Point defects in crystals that contain bromine and their gap between filled and empty levels and maximum atomic spin moment

Calculations with GPAW at the HSE06@PBE level furnish the gap between filled and empty levels and maximum atomic spin moment of the 6 point defects in crystals that contain bromine collected in the following table. Structural relaxation had been carried out in advance with r2SCAN+D3(BJ).

| crystal | crystal structure | defect | gap between filled and empty levels (eV) | max. spin moment of an atom (μB) |
|---|---|---|---|---|
| BrF3 | Cmc2_1 | 25% Te | 1.845 | 0.388 |
| SbBr3 | R-3 | Sn-doped, cell of 32 atoms | 0.851 | 0.213 |
| BeBr2 | Ibam | 25% Se | 1.556 | 0.338 |
| BiBr3 | C2/m | Sn-doped, cell of 32 atoms | 0.753 | 0.213 |
| H6C6Br3N | P2_1/m | S-doped, cell of 32 atoms | 1.393 | 0.302 |
| BiSBr | Pnma | S-on-Br antisite, cell of 24 atoms | 1.104 | 0.376 |

A larger maximum atomic spin moment tends to accompany a larger gap between filled and empty levels in this table. Compare the S-on-Br antisite in BiSBr with BeBr2 with 25% Se: the maximum atomic spin moment is larger for the S-on-Br antisite in BiSBr (0.376 μB, against 0.338 μB), whereas the gap between filled and empty levels is smaller (1.104 eV, against 1.556 eV).